**Table of crystals that contain niobium with volume per atom and density**

For 6 crystals that contain niobium I ran r2SCAN+rVV10 calculations in VASP. The table gives the resulting volume per atom and density. The mean atomic mass follows from the formula alone.

| crystal | structure | volume per atom (Å³) | mean atomic mass (u) | density (g/cm³) |
|---|---|---|---|---|
| NbC | rock salt | 11.2 | 52.46 | 7.78 |
| NbP | Cmcm | 15.3 | 61.94 | 6.71 |
| NbBSe4 | F-43m | 19.1 | 69.93 | 6.06 |
| Nb2SnAs4 | P-42m | 25.5 | 86.32 | 5.61 |
| NaNbI6 | R-3 | 37.3 | 109.66 | 4.88 |
| NbBS4 | F-43m | 15.1 | 38.66 | 4.26 |

Of all entries, NaNbI6 has the largest volume per atom (37.3 Å³) and NbC the smallest (11.2 Å³). A larger volume per atom tends to go with a higher mean atomic mass, though not in every case. One exception: NbBS4 has a larger volume per atom than NbC, 15.1 Å³ against 11.2 Å³, but its mean atomic mass is lower, 38.66 u against 52.46 u.